The table lists the change in volume per atom and distance to the site's neighbours of 10 point defects in crystals that contain cadmium. All values were calculated with SevenNet-l3i5 in SevenNet.

```
crystal    crystal structure                      defect  change in volume (%)  mean distance to neighbours (Å)
MgZnCdO3              Cmc2_1                     8.33% N                  0.18                           2.0582
Zn3CdTeS3               P3m1  As-doped, cell of 32 atoms                 -1.90                           2.4129
Cd2SeS                  P3m1   P-doped, cell of 36 atoms                  0.42                           2.5569
ZnCdTe2                 P3m1                    12.5% As                 -2.17                           2.5678
MgCd2SeS2               P3m1                       25% P                  1.21                           2.5735
CdHgS2                  Pmm2                    16.7% As                  2.42                           2.6208
CdGeP2                 I-42d  Tl-doped, cell of 32 atoms                  0.64                           2.6454
Zn3Cd2S5                 R3m                    6.67% Sb                  2.59                           2.7129
BaCd2P2                P-3m1  Sn-doped, cell of 30 atoms                  2.21                           2.8963
Cd3Se2S                P-3m1  Sb-doped, cell of 24 atoms                  3.65                           2.9202
```

The distance to the site's neighbours ranges from 2.0582 Å for MgZnCdO3 with 8.33% N to 2.9202 Å for Sb-doped Cd3Se2S. There is a trend. A larger change in volume per atom tends to go with a larger distance to the site's neighbours. Not every pair follows the trend. Take MgZnCdO3 with 8.33% N and ZnCdTe2 with 12.5% As, with a change in volume per atom of 0.18 % and -2.17 %. The distance to the site's neighbours values are 2.0582 Å and 2.5678 Å. So the distance to the site's neighbours of MgZnCdO3 with 8.33% N is smaller, against the trend. 4 crystals in the table contain zinc. Their mean distance to the site's neighbours is 2.4379 Å. The other crystals have a mean distance to the site's neighbours of 2.7022 Å.